### Calculated density, maximum zone-centre phonon frequency without LO shift and minimum optical phonon frequency for crystals that contain tin

For 11 crystals that contain tin we computed the density, maximum zone-centre phonon frequency without LO shift and minimum optical phonon frequency with PBE in the unnamed code, and the results are collected in the table.

```
crystal     structure  density (g/cm³)  max. phonon at Γ, no LO shift (cm⁻¹)  min. optical phonon at Γ (cm⁻¹)
Ba4ZnCdSn2       R-3m             5.32                                 91.58                            40.59
Sn3Sb4         P6_3/m             5.00                                164.60                           −43.61
NiPdSn2        Pmc2_1             8.98                                200.36                            65.65
Ge3Sn3P8           R3             4.23                                339.90                            38.97
Si3Ge3Sn2        P3m1             4.43                                402.62                            39.60
Cd2CuSnO4        P4mm             6.58                                521.19                           −54.32
HgSnCO            R3m             8.39                                566.46                            33.46
Ti2SnC       P6_3/mmc             6.24                                602.64                            67.17
ZnSnO3            R3c             6.59                                641.82                            98.87
Ce2SiSnO8       I-4m2             5.38                                826.93                            82.20
Si4SnC5          P3m1             4.17                                903.69                           101.94
```

The density does not follow the minimum optical phonon frequency in any clear way across these crystals. Sorted from the highest density to the lowest density, the list starts with NiPdSn2 at 8.98 g/cm³ and ends with Si4SnC5 at 4.17 g/cm³. Averaged over the 3 crystals that contain silicon, the density is 4.66 g/cm³. For the remaining crystals the average is 6.42 g/cm³.

In the phonon table, a negative frequency stands for an imaginary one. Where one appears, the structure is not stable in this form.